The table lists 7 crystals that contain fluorine together with their density, bulk modulus and Debye temperature, as calculated with r2SCAN in the unnamed code.

| crystal | structure | density (g/cm³) | bulk modulus (GPa) | elastic Debye temperature (K) |
|---|---|---|---|---|
| SnSF2 | P4/mmm | 3.8 | 69.49 | 383 |
| KCdF3 | cubic perovskite | 4.1 | 65.67 | 316 |
| RbMnF3 | cubic perovskite | 4.3 | 71.80 | 375 |
| KPdF3 | cubic perovskite | 4.4 | 80.95 | 295 |
| SrNiF6 | R-3m | 4.5 | 66.78 | 373 |
| CsSnF3 | cubic perovskite | 4.8 | 48.06 | 232 |
| PbF2 | fluorite | 7.8 | 77.20 | 229 |

On the whole, the density goes down as the Debye temperature goes up, although some crystals may not fit the trend. The trend does not hold for RbMnF3 compared with KCdF3. With 375 K against 316 K, RbMnF3 has the higher Debye temperature, but its density of 4.3 g/cm³ is higher than that of KCdF3, which is 4.1 g/cm³. With a Debye temperature of 232 K for CsSnF3 and 229 K for PbF2, the two are close, yet the density is 4.8 g/cm³ for CsSnF3 and 7.8 g/cm³ for PbF2.